The following table gives calculated density, mean nearest-neighbour distance, maximum atomic spin moment and density of states near the Fermi level for 6 crystals of space group C2/m that contain ruthenium. The calculations used PBEsol as implemented in Quantum ESPRESSO.

| crystal | density (g/cm³) | mean nearest-neighbour distance (Å) | max. spin moment of an atom (μB) | DOS within 0.2 eV of the Fermi level (states/eV per atom) |
|---|---|---|---|---|
| Ca2ScRuO6 | 4.542 | 2.03 | 1.44 | 0.2 |
| Sr2NbRuO6 | 6.258 | 2.10 | 0.58 | 0.3 |
| Sr2ZrRuO6 | 6.016 | 2.10 | 1.06 | 0.3 |
| Sr2RuSnO6 | 6.447 | 2.09 | 1.06 | 0.5 |
| CoNiRu | 10.547 | 2.45 | 1.56 | 1.4 |
| Sr2HfRuO6 | 7.214 | 2.09 | 1.06 | 0.3 |

The density of states near the Fermi level and the density tend to rise together in this table. Sr2RuSnO6 has a higher density of states near the Fermi level than Sr2HfRuO6 (0.5 states/eV per atom against 0.3 states/eV per atom), yet its density is lower, at 6.447 g/cm³ against 7.214 g/cm³.